Using Quantum ESPRESSO with PBEsol, the effective hole mass and lattice parameter c were calculated for 9 crystals with the rutile structure, and the table below presents them side by side.

| crystal | hole mass (mₑ) | c (Å) |
|---|---|---|
| PbBr2 | 0.991 | 4.5135 |
| SiO2 | 1.229 | 2.6792 |
| GeO2 | 1.270 | 2.8832 |
| SnO2 | 1.397 | 3.2210 |
| MgCl2 | 1.450 | 3.7045 |
| CaBr2 | 1.607 | 4.3236 |
| HfO2 | 1.936 | 3.2044 |
| TiO2 | 2.914 | 2.9401 |
| MgF2 | 2.953 | 3.0629 |

Comparing the effective hole mass with the lattice parameter c across the table, we find no consistent pattern connecting them.